For 7 crystals of space group I4/mmm that contain gold, the volume per atom, basal-plane thermal expansion coefficient at 300 K and entropy at 298 K were computed with PET-OMAD-S, using UPET. The results are given in the table.

```
crystal  volume per atom (Å³)  basal-plane thermal expansion coefficient at 300 K (×10⁻⁶/K)  entropy at 298 K (J/(K·mol of atoms))
YAu2                   20.141                                                            15                                   45.4
LuAu2                  19.448                                                            15                                   48.9
Au2Sn                  19.307                                                            33                                   52.7
InAu2                  18.691                                                            22                                   51.9
ZrAu2                  18.210                                                            14                                   42.5
HfAu2                  17.921                                                            13                                   44.7
ScAu2                  17.799                                                            12                                   40.7
```

YAu2 has the largest volume per atom in the table (20.141 Å³), and ScAu2 the smallest (17.799 Å³). The volume per atom and the basal-plane thermal expansion coefficient at 300 K tend to go together in this table: a larger volume per atom usually comes with a larger basal-plane thermal expansion coefficient at 300 K. YAu2 and Au2Sn go against this trend. YAu2 has the larger volume per atom of the two (20.141 Å³ against 19.307 Å³), yet its basal-plane thermal expansion coefficient at 300 K (15 ×10⁻⁶/K) is smaller than that of Au2Sn (33 ×10⁻⁶/K).